Table of band gaps for crystals of four elements

For 13 crystals of four elements we calculated the band gaps with r2SCAN+D3(BJ) in GPAW, and the results are gathered in the table below. The geometries were taken from an earlier relaxation with PBE. The mean atomic mass in the table was not calculated but simply worked out from each formula.

| crystal | structure | band gap (eV) | mean atomic mass (u) |
|---|---|---|---|
| AlGaIn2O6 | P-6m2 | 2.18 | 42.23 |
| CdGePN | P3m1 | 0.69 | 57.51 |
| GaBSbAs | Pmm2 | 0.00 | 69.30 |
| Al2Ga3As3P2 | Imm2 | 1.75 | 54.98 |
| AlBSbAs | R3m | 0.96 | 58.62 |
| La2Al4Ag3Au3 | Amm2 | 0.00 | 108.36 |
| Al2Ga2P3N | Pm | 1.44 | 37.54 |
| GaIn2AsP2 | Imm2 | 0.59 | 72.71 |
| Na6SbPS8 | P-4 | 2.17 | 34.20 |
| Al2In2As3P | Pmm2 | 1.17 | 67.42 |
| Mg2Zn2SeS3 | Pm | 2.51 | 44.32 |
| Ga3InAs3P | Pmm2 | 0.66 | 72.47 |
| AlBSbAs | Pmm2 | 0.00 | 58.62 |

If we separate out the 3 crystals that contain boron, their mean band gap is 0.32 eV, against 1.32 eV for the remainder of the table. Crystals with a higher mean atomic mass mostly have a smaller band gap, although the trend is not strict. One exception to this is Ga3InAs3P, which has a higher mean atomic mass than AlBSbAs (Pmm2) (72.47 u against 58.62 u), yet its band gap of 0.66 eV is larger than the 0.00 eV of AlBSbAs (Pmm2).